Comparing minimum direct gap, ionisation energy and electron affinity across films with (001) faces that contain oxygen

This table gives calculated minimum direct gap, ionisation energy and electron affinity for 15 films with (001) faces that contain oxygen. All values come from revTPSS calculations that we run in VASP 6.6.1. Before these calculations, we relax the crystal structures with PBEsol.

```
crystal           crystal structure                    film  minimum direct gap (eV)  ionisation energy (eV)  electron affinity (eV)
Ba2HfO4(001)                 I4/mmm                  20.0 Å                      3.2                   3.720                     0.7
Ba2ZnO3(001)                   C2/c                   6.2 Å                      2.4                   4.000                     1.6
Ta3In3Te4O8(001)                  –  8 Å, Te at the surface                      0.7                   4.783                     4.5
MgZnO2(001)                       –  8 Å, Zn at the surface                      2.7                   4.898                     3.4
HfO2(001)                    rutile                   8.0 Å                      3.5                   5.167                     1.7
MgO(001)                          –  8 Å, Mg at the surface                      3.8                   5.201                     1.4
TiO2(001)                  P4_2/mnm                   7.4 Å                      1.8                   5.633                     3.9
Ta3In3Se4O8(001)                  –  8 Å, Se at the surface                      1.0                   5.965                     5.5
SnSO(001)                     P2_13                  11.5 Å                      1.2                   6.275                     5.1
LiAlO2(001)                P4_12_12                  11.0 Å                      4.0                   6.316                     2.3
SnO2(001)                    rutile                   8.0 Å                      0.7                   6.417                     5.7
ZnSn2O5(001)                   Cmcm                  15.4 Å                      1.1                   6.447                     5.5
ZrHfO4(001)                  P2_1/c                  10.7 Å                      3.8                   6.544                     2.7
TaInO4(001)                       –   8 Å, O at the surface                      2.8                   6.577                     3.8
NaClO3(001)                  P2_1/m                   6.2 Å                      5.7                   6.776                     1.1
```

- As a rule, the table shows a smaller minimum direct gap for crystals whose electron affinity is larger.
- The trend breaks for LiAlO2(001) and Ba2HfO4(001). Although the electron affinity of LiAlO2(001) is larger (2.3 eV, compared with 0.7 eV for Ba2HfO4(001)), the minimum direct gap of LiAlO2(001) is larger (4.0 eV, compared with 3.2 eV).
- The same happens with ZrHfO4(001) and Ba2ZnO3(001). ZrHfO4(001) has the larger electron affinity, at 2.7 eV compared with 1.6 eV for Ba2ZnO3(001), but its minimum direct gap is larger, at 3.8 eV against 2.4 eV.
- For the electron affinity, we find a mean of 5.4 eV among the 3 crystals that contain tin and a mean of 2.7 eV among the others.